Computed volume per atom, Drude plasma energy and density across crystals of the Cu3Au type

For each of 14 crystals of the Cu3Au type, the volume per atom, Drude plasma energy and density were calculated with PBE, using Quantum ESPRESSO 7.5, and are entered in the table.

```
crystal,volume per atom (Å³),Drude plasma energy (eV),density (g/cm³)
Ag3Au,17.8,8.25,12.15
PdIr3,14.7,8.03,19.35
AgAu3,17.8,8.01,16.28
W3Mo,16.3,7.71,16.47
NbW3,17.0,7.45,15.78
Cu3Pd,12.8,6.86,9.62
Co3Pd,12.2,6.60,9.63
Li3Cu,15.1,5.99,2.31
LaPd3,19.0,4.46,10.02
TaCo3,12.0,4.26,12.40
La3Sn,32.2,4.02,6.91
Zr3Al,21.0,3.65,5.95
Pt3Sn,16.7,2.22,17.46
Pt3Pb,17.6,2.06,18.71
```

Of all entries, Ag3Au shows the highest Drude plasma energy (8.25 eV) and Pt3Pb the lowest (2.06 eV). In this table the volume per atom and the Drude plasma energy show no clear relation.